## Computed density, band gap and volume per atom across crystals that contain scandium

This table holds calculated density, band gap and volume per atom for 16 crystals that contain scandium. The method was PBEsol, and the program was the unnamed code. Mean atomic mass comes from the formula, not from the calculations.

```
crystal       structure  density (g/cm³)  band gap (eV)  volume per atom (Å³)  mean atomic mass (u)
ScAl3N4              P1             3.37            3.4                 11.21                  22.7
ScAl3N4           P-43m             3.32            3.2                 11.38                  22.7
ScAl3C3        P6_3/mmc             3.34            0.0                 11.50                  23.1
Sc5Al11N16           P1             3.36            3.4                 11.52                  23.3
ScF3          ReO3 type             2.60            6.3                 16.25                  25.5
ScAl2       cubic Laves             3.08            0.0                 17.77                  33.0
ScAl          CsCl type             3.19            0.0                 18.73                  36.0
Sc2Al          P6_3/mmc             3.13            0.0                 20.67                  39.0
Sc3Al        Cu3Au type             3.21            0.0                 20.93                  40.5
ScBr          rock salt             5.03            0.0                 20.62                  62.4
LiScTl2Cl6        Fm-3m             4.63            3.7                 24.17                  67.3
ScPd          CsCl type             7.21            0.0                 17.43                  75.7
Rb2NaScI6         Fm-3m             4.05            2.2                 41.03                 100.0
ScAu          CsCl type            10.62            0.0                 18.91                 121.0
ScBi          rock salt             8.05            0.0                 26.20                 127.0
ScOs2          P6_3/mmc            14.47            0.0                 16.27                 141.8
```

Of all entries, ScOs2 shows the highest density, 14.47 g/cm³. At the other end is ScF3, with 2.60 g/cm³. In most cases, where the density is higher, the mean atomic mass is higher. Compare ScAl3N4 (P1) and Sc2Al. ScAl3N4 (P1) has the higher density, 3.37 g/cm³ against 3.13 g/cm³. Its mean atomic mass, 22.7 u, is still lower than the 39.0 u of Sc2Al. Density equals mean atomic mass divided by volume per atom. Sc2Al has heavier atoms than ScAl3N4 (P1). But they take more room, 20.67 Å³ per atom against 11.21 Å³. So Sc2Al is less dense. The 8 crystals that contain aluminium have a mean density of 3.25 g/cm³. The rest average 7.08 g/cm³.

The band gaps here come from PBEsol. They are usually smaller than measured values.